The table below lists the mean nearest-neighbour distance, work function and surface energy of 20 films with (0001) faces, as calculated with PBEsol in Quantum ESPRESSO.

| crystal | crystal structure | film | mean nearest-neighbour distance (Å) | work function (eV) | surface energy (J/m²) |
|---|---|---|---|---|---|
| La(0001) | P6_3/mmc | 5.9 Å | 3.4797 | 3.378 | 0.78 |
| Ti(0001) | P6/mmm | 14.9 Å | 2.6365 | 3.393 | 2.06 |
| Mg(0001) | hcp | 12.8 Å | 3.1788 | 3.749 | 0.59 |
| Pb(0001) | hcp | 11.7 Å | 3.3846 | 3.809 | 0.33 |
| KMo3Te3(0001) | P6_3/m | 6.8 Å | 2.7749 | 4.186 | 0.84 |
| VSi2(0001) | P6_422 | 10.5 Å | 2.4641 | 4.212 | 2.43 |
| MoSi2(0001) | P6_222 | 10.9 Å | 2.4941 | 4.280 | 2.29 |
| Zr(0001) | hcp | 15.4 Å | 3.0718 | 4.327 | 1.77 |
| Ge(0001) | hcp | 7.5 Å | 2.9126 | 4.367 | 0.65 |
| Nb3Te4(0001) | P6_3/m | 9.0 Å | 2.7229 | 4.434 | 1.02 |
| Zr3N2(0001) | R-3c | 5.2 Å | 2.0920 | 4.518 | 2.61 |
| Ag(0001) | P6_3/mmc | 16.4 Å | 2.8552 | 4.574 | 1.02 |
| Zr3CN(0001) | R-3 | 21.1 Å | 2.2253 | 4.665 | 2.98 |
| TaNb2Ru9(0001) | P-3m1 | 13.3 Å | 2.6414 | 4.768 | 2.57 |
| Tc(0001) | hcp | 13.2 Å | 2.5855 | 4.808 | 2.57 |
| In2Pt3(0001) | P6_3/mmc | 6.9 Å | 2.7000 | 4.818 | 1.14 |
| B(0001) | R-3m | 8.3 Å | 1.7156 | 4.908 | 3.67 |
| Cu(0001) | P6_3/mmc | 14.5 Å | 2.5100 | 4.969 | 1.63 |
| CuAu2(0001) | P-3m1 | 19.9 Å | 2.6518 | 4.979 | 0.85 |
| Cu9Au2Pt(0001) | P-3m1 | 6.4 Å | 2.5669 | 5.075 | 1.51 |

A tendency can be seen for the surface energy to be lower in those crystals whose mean nearest-neighbour distance is larger. One departure from this pattern concerns Zr(0001) and CuAu2(0001). The mean nearest-neighbour distance of Zr(0001) is larger (3.0718 Å against 2.6518 Å), while its surface energy is higher (1.77 J/m² against 0.85 J/m²). Averaged over the 3 crystals that contain zirconium, the surface energy is 2.45 J/m². For the others it is 1.53 J/m².